## Point defects in crystals that contain oxygen and their change in volume per atom and distance to the site's neighbours

For 10 point defects in crystals that contain oxygen, change in volume per atom and distance to the site's neighbours were calculated with Quantum ESPRESSO at the PBEsol level, and the results are collected below.

| crystal | crystal structure | defect | change in volume (%) | mean distance to neighbours (Å) |
|---|---|---|---|---|
| Ba4Ta2O9 | P6_3/m | La-doped, cell of 30 atoms | −3.819 | 2.3709 |
| MgZnO2 | I-42d | 12.5% Li, +0.75% biaxial strain in the (001) plane | −0.496 | 1.9908 |
| ZnO | zinc blende | 12.5% N | −0.359 | 1.9227 |
| NaNO3 | R-3c | 12.5% Ge | 3.702 | 1.6952 |
| MgZnCdO3 | Cm | 25% La | 5.408 | 2.2820 |
| Ba3MgNb2O9 | P-3m1 | 25% Ti | −0.786 | 1.9903 |
| Mg2TiO4 | Imma | N-doped, cell of 28 atoms | 1.017 | 2.0742 |
| CsAlO2 | I4_1/amd | Hg-doped, −1% biaxial strain in the (001) plane, cell of 32 atoms | 3.290 | 2.1727 |
| Ba2HfPbO6 | P4/mmm | Ni-doped, cell of 40 atoms | −3.696 | 1.9547 |
| Sr2ZrRuO6 | I4/m | 16.7% F | 2.405 | 2.1837 |

No clear connection between distance to the site's neighbours and change in volume per atom appears in these results. Among these crystals, La-doped Ba4Ta2O9 has the largest distance to the site's neighbours (2.3709 Å) and NaNO3 with 12.5% Ge the smallest (1.6952 Å).